For 9 crystals that contain bismuth, the effective electron mass and band gap were computed at the LDA level with VASP. The values are given in the table. The calculations were carried out on structures relaxed with PBE. The mean atomic mass in the table was obtained directly from the formula and not from the calculations.

| crystal | structure | electron mass (mₑ) | mean atomic mass (u) | band gap (eV) |
|---|---|---|---|---|
| Al3BiO6 | Cm | 1.209 | 39 | 1.44 |
| TaSi2BiO8 | I-4m2 | 1.177 | 48 | 1.63 |
| NbPb2BiO6 | Pmm2 | 0.541 | 81 | 1.46 |
| BaCaYBiO6 | F-43m | 0.372 | 57 | 2.08 |
| LiBiO3 | C2/c | 0.357 | 53 | 0.88 |
| Li3Bi2PS6 | P-3m1 | 0.236 | 55 | 0.44 |
| Cs3KAg2BiSb | Pm | 0.197 | 123 | 0.76 |
| K4Ag2BiSb | Amm2 | 0.189 | 88 | 0.84 |
| KBiTe2 | R-3m | 0.132 | 126 | 0.96 |

The largest effective electron mass in the table was found for Al3BiO6, at 1.209 mₑ, and the smallest for KBiTe2, at 0.132 mₑ. The data showed a general tendency for the mean atomic mass to be lower where the effective electron mass was larger. Against this tendency, the effective electron mass of NbPb2BiO6 (0.541 mₑ) exceeded that of LiBiO3 (0.357 mₑ), while the mean atomic mass of NbPb2BiO6, at 81 u, was higher than that of LiBiO3, at 53 u.